### Crystals that contain tin: Young's modulus and Poisson's ratio

Below are 9 crystals that contain tin with their Young's modulus and Poisson's ratio. I computed every value in UPET 0.3.1 at the PET-OMat-S level.

```
crystal       structure  Young's modulus (GPa)  Poisson's ratio
Si7GeSn2C2           Cm                  116.4             0.27
Zr5Sn3         P6_3/mcm                  124.5             0.29
LiNi2Sn         Heusler                   62.8             0.41
NiAgSn8            C222                   33.8             0.37
Si2SnC             Fmm2                  130.7             0.27
Si4Ge5Sn2C         P3m1                   76.7             0.30
CdSnN2            P-4m2                  133.6             0.31
HfSnS4            P-4m2                   63.4             0.23
Co3Mo3Si2Sn2         Pm                  150.7             0.34
```

The Poisson's ratio is highest for LiNi2Sn, at 0.41, and lowest for HfSnS4, at 0.23. I could not find a clear link between the Young's modulus and the Poisson's ratio in these data. Calculations of this kind do not show whether all of these crystals can be made, and some of them exist only on paper.